**Density and volume per atom, calculated for crystals of space group C222 that contain silicon**

The table lists the density and volume per atom of 18 crystals of space group C222 that contain silicon, calculated with PBEsol in VASP. The mean atomic mass is not a calculated result but follows from the formula.

```
crystal        mean atomic mass (u)  density (g/cm³)  volume per atom (Å³)
Hf3VSi4Ge4                    82.44              8.7                 15.70
Ta2MoSi6                      69.60              8.3                 13.98
Ta2NbSi6                      69.26              8.0                 14.34
Nb2Co2NiPtSi4                 66.98              8.4                 13.20
Ti2SiGe3                      56.95              6.3                 15.07
Si4GeSn                       50.61              3.7                 22.57
ZrHf2SiO8                     50.36              6.7                 12.47
Ti2TaVSi8                     46.03              5.6                 13.58
Ti3TaSi8                      45.77              5.5                 13.92
Nb2VSi6                       45.03              5.4                 13.80
Cr2MoSi6                      40.94              5.6                 12.21
NbCr2Si6                      40.60              5.3                 12.66
Ti2NbVSi8                     38.69              4.7                 13.59
HfSi2O6                       36.74              3.6                 16.95
TiV2Si6                       35.36              4.6                 12.89
Si11Ge                        31.80              3.5                 15.29
TiSi2O6                       22.23              2.3                 15.74
AlSi2O6                       19.91              2.2                 15.09
```

On the whole, the density rises with the mean atomic mass. Compare Si4GeSn with Cr2MoSi6: the mean atomic mass is 50.61 u against 40.94 u, so higher for Si4GeSn, while the density of Si4GeSn is lower, 3.7 g/cm³ against 5.6 g/cm³. Si4GeSn is less dense than Cr2MoSi6 despite its heavier atoms, because they take up more room: 22.57 Å³ per atom against 12.21 Å³. Density is mean atomic mass over volume per atom, so the larger volume outweighs the extra mass. The mean density is 3.7 g/cm³ over the 4 crystals that contain oxygen and 6.0 g/cm³ over the remainder. The highest density belongs to Hf3VSi4Ge4 and the lowest density to AlSi2O6.

Calculations of this kind do not show whether all of these crystals can be made, and some exist only on paper.